Calculated substitution energy and change in volume per atom are given for 10 zinc-doped crystals, using SevenNet-l3i5+D3(BJ) as implemented in SevenNet.

```
crystal,crystal structure,defect,substitution energy (eV),change in volume (%)
Cu2O,Pn-3m,"Zn-doped, cell of 24 atoms",-1.065,-3.2
CdHgS2,P-4m2,"Zn-doped, cell of 32 atoms",-0.311,-1.7
LiInI2Br2,P2/m,"Zn-doped, cell of 24 atoms",0.671,-1.6
LiBiCl6,R-3,"Zn-doped, cell of 32 atoms",0.255,-0.6
Ga3InS4,P3m1,"Zn-doped, cell of 32 atoms",0.588,0.0
Ga4Te2SeS,P3m1,"Zn-doped, cell of 32 atoms",0.465,0.1
Ga2TeS2,I4_1md,"Zn-doped, cell of 30 atoms",0.436,0.2
Al2B3N5,Cm,"Zn-doped, cell of 30 atoms",3.024,0.2
ScAlO3,R32,"Zn-doped, cell of 40 atoms",4.579,1.5
AlInO3,R32,"Zn-doped, cell of 40 atoms",4.830,1.7
```

- The data show a tendency for substitution energy to be higher where change in volume per atom is larger.
- For Zn-doped Ga2TeS2 and Zn-doped LiInI2Br2, the trend is reversed: 0.2 % against -1.6 % in change in volume per atom, but 0.436 eV against 0.671 eV in substitution energy, so the substitution energy of Zn-doped Ga2TeS2 is lower.
- A mean change in volume per atom of 1.1 % is found for the 3 crystals that contain aluminium. The remaining crystals average -1.0 %.
- Across the set, change in volume per atom spans -3.2 % (Zn-doped Cu2O) to 1.7 % (Zn-doped AlInO3).

Here the defects carry no charge, and their energies assume atoms are exchanged with the pure elements.